The table covers 12 crystals that contain gallium. Its columns give the mean nearest-neighbour distance, estimated Vickers hardness and elastic constant C44, as calculated with PBEsol in VASP 6.6.1. The mean atomic mass is not a calculated result. It follows from the chemical formula.

| crystal | structure | mean nearest-neighbour distance (Å) | mean atomic mass (u) | estimated Vickers hardness (GPa) | C44 (GPa) |
|---|---|---|---|---|---|
| GaB5As3P3 | P3m1 | 2.036 | 37 | 14 | 83.1 |
| Ga4AsN3 | P-43m | 2.053 | 49 | 11 | 95.1 |
| GaP | Pa-3 | 2.324 | 50 | 9 | 59.5 |
| Ga4InP5 | I-4 | 2.374 | 55 | 7 | 61.5 |
| Ga2AsP | I-42d | 2.381 | 61 | 7 | 61.4 |
| GaAlAs2 | P3m1 | 2.453 | 62 | 6 | 32.3 |
| GaIn5P6 | P3m1 | 2.494 | 69 | 5 | 28.0 |
| AlGa2InAs4 | P-42m | 2.485 | 73 | 6 | 47.1 |
| Ga2In2SbAs3 | R3m | 2.535 | 89 | 4 | 25.9 |
| Ga4Sb3As | P-43m | 2.554 | 90 | 5 | 41.2 |
| Al2GaInSb4 | R3m | 2.678 | 91 | 4 | 23.2 |
| AlGa2In2Sb5 | R3m | 2.687 | 100 | 4 | 22.3 |

The elastic constant C44 of Ga4AsN3 is 95.1 GPa. This is the highest value in the table. The elastic constant C44 of AlGa2In2Sb5 is the lowest, at 22.3 GPa. The table shows a tendency. The higher the estimated Vickers hardness, the higher the elastic constant C44, in most cases. GaP and Ga4InP5 are an exception. GaP has the higher estimated Vickers hardness (9 GPa against 7 GPa). Yet its elastic constant C44 is lower, at 59.5 GPa against 61.5 GPa. Averaged over the 4 crystals that contain antimony, the elastic constant C44 is 28.1 GPa. Averaged over the others, it is 58.5 GPa.